Calculation of band gaps for crystals that contain tin

The table lists the band gaps of 9 crystals that contain tin, as calculated at the PBE0 level with VASP. Structural relaxation had been performed with rev-vdW-DF2 before the calculations reported here. The column for the mean atomic mass is given by the formula and does not depend on the calculations.

```
crystal     structure  mean atomic mass (u)  band gap (eV)
ZnCd2Sn3O6       P4mm                 61.86          1.681
MgSnO2         P4/nmm                 43.75          3.491
ZnSnO2           P4mm                 54.02          3.100
MgSn3O4           R3m                 55.55          2.532
SnPb4Se4S        I4mm                129.55          0.960
MoSnSe2S2        P3m1                 72.79          0.000
ZnSn3O4          C2/m                 60.69          2.229
SnO            Pmn2_1                 67.35          2.832
Sn2OF2           C2/m                 58.28          3.965
```

Crystals with a larger band gap tend to have a lower mean atomic mass. A departure from this tendency is seen for SnO and ZnSn3O4. Although the band gap of SnO (2.832 eV) is larger than that of ZnSn3O4 (2.229 eV), its mean atomic mass is higher, at 67.35 u against 60.69 u. The largest band gap in the table is found for Sn2OF2 (3.965 eV), and the smallest for MoSnSe2S2 (0.000 eV).